**Calculated formation energy and mean nearest-neighbour distance of crystals of space group Imm2**

Below are 15 crystals of space group Imm2. The formation energy and mean nearest-neighbour distance in the table come from MACE-MPA-0 calculations run in MACE.

<table>
<tr><th>crystal</th><th>formation energy (eV/atom)</th><th>mean nearest-neighbour distance (Å)</th></tr>
<tr><td>Mg2Zn3O5</td><td>-2.042</td><td>1.9944</td></tr>
<tr><td>PtRu3</td><td>0.051</td><td>2.6699</td></tr>
<tr><td>Zn2CrTe3</td><td>-0.271</td><td>2.6924</td></tr>
<tr><td>YZrFe2Co2</td><td>-0.200</td><td>2.6231</td></tr>
<tr><td>Zr2SiGeO8</td><td>-2.747</td><td>1.8814</td></tr>
<tr><td>AlIn2SbP2</td><td>-0.235</td><td>2.5475</td></tr>
<tr><td>ZnSiO3</td><td>-2.198</td><td>1.8586</td></tr>
<tr><td>Ga2InN3</td><td>-0.315</td><td>1.9928</td></tr>
<tr><td>BaCaRu2O6</td><td>-1.872</td><td>2.1078</td></tr>
<tr><td>ZrHfMoN3</td><td>-1.110</td><td>2.0428</td></tr>
<tr><td>Si8GeC</td><td>0.165</td><td>2.2541</td></tr>
<tr><td>Co3NiRh</td><td>0.038</td><td>2.4545</td></tr>
<tr><td>Al2In3Sb5</td><td>-0.137</td><td>2.7361</td></tr>
<tr><td>TaNbP2</td><td>-0.927</td><td>2.5154</td></tr>
<tr><td>Ta2AlRhO8</td><td>-2.574</td><td>1.9495</td></tr>
</table>

ZnSiO3 sits at the low end with a mean nearest-neighbour distance of 1.8586 Å, and Al2In3Sb5 at the high end with 2.7361 Å. There is a tendency for the mean nearest-neighbour distance to be larger where the formation energy is higher. Compare Si8GeC with Zn2CrTe3: at 0.165 eV/atom against -0.271 eV/atom, the formation energy of Si8GeC is higher, while its mean nearest-neighbour distance of 2.2541 Å is smaller than the 2.6924 Å of Zn2CrTe3.